Worked example: distance to the site's neighbours and change in volume per atom of point defects in crystals that contain tin

The table below lists the distance to the site's neighbours and change in volume per atom of 8 point defects in crystals that contain tin, all calculated with SevenNet-l3i5 in SevenNet.

| crystal | crystal structure | defect | mean distance to neighbours (Å) | change in volume (%) |
|---|---|---|---|---|
| Ge3Sn3N8 | P-6 | 6.25% Si | 2.3810 | 3.90 |
| SnC | zinc blende | 25% N | 2.2137 | −0.21 |
| Si4SnC5 | P3m1 | Ge-doped, cell of 40 atoms | 1.9586 | −1.74 |
| BaSnO3 | cubic perovskite | V-doped, cell of 40 atoms | 2.0154 | −1.49 |
| Zr2Sn2SeS7 | Cm | Cl-doped, cell of 24 atoms | 2.8182 | 1.28 |
| Hf2SnC | P6_3/mmc | 6.25% Zr | 2.3278 | 0.27 |
| SiGe2SnO8 | Cmm2 | 25% Ga | 1.9927 | 1.08 |
| CdSnO3 | C2/m | 16.7% N | 2.2330 | 2.41 |

- As a general tendency, where the change in volume per atom is larger, the distance to the site's neighbours is larger too.
- This does not hold for every pair. Although the change in volume per atom of SiGe2SnO8 with 25% Ga (1.08 %) is larger than that of SnC with 25% N (−0.21 %), the distance to the site's neighbours of SiGe2SnO8 with 25% Ga is smaller: 1.9927 Å against 2.2137 Å.
- No crystal in the table exceeds the change in volume per atom of Ge3Sn3N8 with 6.25% Si, which is 3.90 %, and none falls below that of Ge-doped Si4SnC5, which is −1.74 %.
- Of the crystals listed, 3 contain carbon. Their mean change in volume per atom is −0.56 %, against 1.44 % for the others.